Using HSE06 as implemented in the unnamed plane-wave code, the effective electron mass, mean nearest-neighbour distance and effective hole mass were computed for 13 crystals that contain yttrium. The table summarizes these values.

| crystal | electron mass (mₑ) | mean nearest-neighbour distance (Å) | hole mass (mₑ) |
|---|---|---|---|
| YCuSeO (P4/nmm) | 0.26 | 2.37 | 0.57 |
| Y4Cu4Se3SO4 (I4mm) | 0.28 | 2.34 | 0.61 |
| Y2Cu2SeSO2 (Imma) | 0.30 | 2.33 | 0.67 |
| Y4Cu4SeS3O4 (I4mm) | 0.33 | 2.32 | 0.71 |
| YCuSO (P4/nmm) | 0.34 | 2.31 | 0.77 |
| Y2Sc2InN5 (C2/m) | 0.36 | 2.27 | 0.57 |
| YAlCO (P6_3mc) | 0.47 | 2.00 | 0.60 |
| YGaO3 (R-3c) | 0.49 | 2.01 | 1.31 |
| YScO3 (Pmn2_1) | 0.68 | 2.17 | 2.04 |
| YScCO (P6_3mc) | 0.76 | 2.16 | 1.10 |
| YTaO4 (Cmc2_1) | 1.58 | 1.99 | 2.06 |
| Gd3YSc4O12 (Pm) | 1.59 | 2.12 | 0.98 |
| GdYSc2O6 (Pmn2_1) | 1.76 | 2.12 | 0.97 |

The values of mean nearest-neighbour distance span the interval between YTaO4, at 1.99 Å, and YCuSeO, at 2.37 Å. A larger mean nearest-neighbour distance usually goes together with a smaller effective electron mass in this table. A case that does not fit is that of YScCO and YAlCO. The mean nearest-neighbour distance is 2.16 Å for YScCO and 2.00 Å for YAlCO, and the effective electron mass is 0.76 mₑ and 0.47 mₑ, so the crystal with the larger mean nearest-neighbour distance here has the larger effective electron mass. A similar mean nearest-neighbour distance does not guarantee a similar effective electron mass. For YAlCO the two values are 2.00 Å and 0.47 mₑ, and for YTaO4 they are 1.99 Å and 1.58 mₑ.